I run WC calculations in FLEUR for 6 crystals that contain chlorine, and the table shows the resulting band gaps. The structures come from an earlier relaxation with LDA, not with the method used here. The mean atomic mass is not a calculated result. It follows from the formula alone. Band gaps from WC usually come out smaller than measured ones.

| crystal | mean atomic mass (u) | band gap (eV) |
|---|---|---|
| K3ICl2 (P-6m2) | 52.5 | 3.521 |
| Li2Cl3 (R-3c) | 24.0 | 0.000 |
| YBiCl2O2 (P4mm) | 66.8 | 2.895 |
| Na2Cl3 (R-3c) | 30.5 | 0.000 |
| Rb3ICl2 (P-6m2) | 75.7 | 3.602 |
| Rb4BrCl3 (Pmmm) | 66.0 | 4.689 |

The band gap and the mean atomic mass mostly go together. A larger band gap usually comes with a higher mean atomic mass. Against this tendency, K3ICl2 has a larger band gap than YBiCl2O2 (3.521 eV against 2.895 eV) and yet a lower mean atomic mass (52.5 u against 66.8 u).